## Minimum direct gaps of crystals that contain barium

With PBE in VASP, the minimum direct gaps were calculated for 17 crystals that contain barium. The results are listed in the table. A separate method, r2SCAN, was used earlier to relax the structures. The mean atomic mass is not a result of the calculations. It follows from the formula.

| crystal | minimum direct gap (eV) | mean atomic mass (u) |
|---|---|---|
| Ba2WTeO8 (I-4) | 3.23 | 59.51 |
| BaWO4 (I4_1/a) | 4.68 | 64.19 |
| BaClF (P4/nmm) | 5.44 | 63.93 |
| Ba2CaMoO6 (Fm-3m) | 2.20 | 50.67 |
| BaSr2Sn3O6 (C2) | 0.22 | 63.72 |
| Ba4Zr3SnO12 (P4/mmm) | 3.08 | 56.68 |
| Ba3Ti2SnO9 (Cmm2) | 2.47 | 51.36 |
| BaSr2Ti3O9 (P-3m1) | 2.05 | 40.01 |
| Ba2TiPbO6 (P4/mmm) | 1.26 | 62.57 |
| BaSr2Zr3O9 (P-3m1) | 3.51 | 48.68 |
| BaAu2O4 (I4_1/a) | 1.58 | 85.04 |
| Ba6SiGeO10 (I-42m) | 3.37 | 60.26 |
| Ba3In2O6 (I4/mmm) | 1.53 | 67.06 |
| Ba4Zr3TiO12 (P4/mmm) | 2.05 | 53.14 |
| BaZrHfPbO6 (Pmmm) | 3.66 | 71.02 |
| Ba2ZrTiO6 (P4/mmm) | 2.36 | 50.97 |
| BaNa2S2 (P-3m1) | 3.03 | 49.49 |

In this table, no clear relation is seen between minimum direct gap and mean atomic mass. The minimum direct gap ranges from 0.22 eV for BaSr2Sn3O6 to 5.44 eV for BaClF.